### Crystals of space group Fm-3m that contain chlorine compared by lattice parameter a and minimum direct gap

The table below lists the calculated lattice parameter a and minimum direct gap of 7 crystals of space group Fm-3m that contain chlorine. All values were obtained with PBEsol in VASP.

```
crystal,a (Å),minimum direct gap (eV)
Rb2ScTlCl6,10.883,3.182
Cs2InAgCl6,10.382,0.788
Cs2RbBiCl6,11.464,3.904
Tl2AgBiCl6,10.534,1.992
Ba2NaClO6,8.036,0.879
K3PCl6,10.551,2.917
LiTlCl3,10.891,1.204
```

When the crystals are compared pairwise, the one with the larger minimum direct gap mostly has the larger lattice parameter a too. An exception is found in K3PCl6 and LiTlCl3. The minimum direct gap is 2.917 eV for K3PCl6 and 1.204 eV for LiTlCl3, so K3PCl6 has the larger minimum direct gap, while its lattice parameter a, 10.551 Å, is smaller than that of LiTlCl3, 10.891 Å. The minimum direct gap ranges from 0.788 eV for Cs2InAgCl6 to 3.904 eV for Cs2RbBiCl6.